## Minimum direct gaps of crystals of space group Pnma

For 14 crystals of space group Pnma, minimum direct gaps were calculated with mBJ using VASP. The results are listed below. Structural relaxation was done separately, with r2SCAN, before these runs. The mean atomic mass needs no calculation. It is fixed by the formula.

<table>
<tr><th>crystal</th><th>mean atomic mass (u)</th><th>minimum direct gap (eV)</th></tr>
<tr><td>MgTiO3</td><td>24.03</td><td>3.464</td></tr>
<tr><td>CaGeO3</td><td>32.14</td><td>3.663</td></tr>
<tr><td>TlAgS</td><td>114.77</td><td>0.952</td></tr>
<tr><td>Al2SiO5</td><td>20.26</td><td>7.293</td></tr>
<tr><td>PbZrO3</td><td>69.28</td><td>3.610</td></tr>
<tr><td>NaScSe2O6</td><td>32.19</td><td>5.036</td></tr>
<tr><td>Mg2SiO4</td><td>20.10</td><td>7.191</td></tr>
<tr><td>TlAgTe</td><td>146.62</td><td>1.202</td></tr>
<tr><td>SnS</td><td>75.38</td><td>1.597</td></tr>
<tr><td>Li3PO4</td><td>14.47</td><td>9.001</td></tr>
<tr><td>LuGaO3</td><td>58.54</td><td>5.851</td></tr>
<tr><td>KBaI3</td><td>111.43</td><td>5.172</td></tr>
<tr><td>CaTiO3</td><td>27.19</td><td>3.389</td></tr>
<tr><td>ZrO2</td><td>41.07</td><td>5.275</td></tr>
</table>

In most pairs of crystals, the one with the higher mean atomic mass has the smaller minimum direct gap. An exception: LuGaO3 has a mean atomic mass of 58.54 u against 24.03 u for MgTiO3, so the higher value, but a minimum direct gap of 5.851 eV against 3.464 eV, which is larger. Values of minimum direct gap range from 0.952 eV for TlAgS to 9.001 eV for Li3PO4.